Crystals of space group P4/nmm that contain silicon: volume per atom, density and lattice parameter c

Collected below are 8 crystals of space group P4/nmm that contain silicon and their volume per atom, density and lattice parameter c, each value the result of an r2SCAN+SOC calculation in the unnamed plane-wave code.

| crystal | volume per atom (Å³) | density (g/cm³) | c (Å) |
|---|---|---|---|
| NbSiC | 11.897 | 6.188 | 6.72 |
| TaSiP | 15.072 | 8.814 | 7.71 |
| MoSiAs | 15.361 | 7.169 | 7.69 |
| WSiAs | 15.415 | 10.300 | 7.67 |
| TaSiAs | 16.082 | 9.773 | 7.88 |
| NbSiAs | 16.202 | 6.693 | 7.92 |
| ThCu2Si2 | 16.550 | 8.334 | 9.74 |
| TaSiSb | 18.194 | 10.064 | 8.16 |

Looking at lattice parameter c alone, ThCu2Si2 leads with 9.74 Å, and NbSiC trails with 6.72 Å. By and large, the larger the lattice parameter c, the larger the volume per atom. Not every pair fits. With a lattice parameter c of 7.71 Å, TaSiP is ahead of WSiAs at 7.67 Å, but its volume per atom of 15.072 Å³ is smaller than the 15.415 Å³ of WSiAs.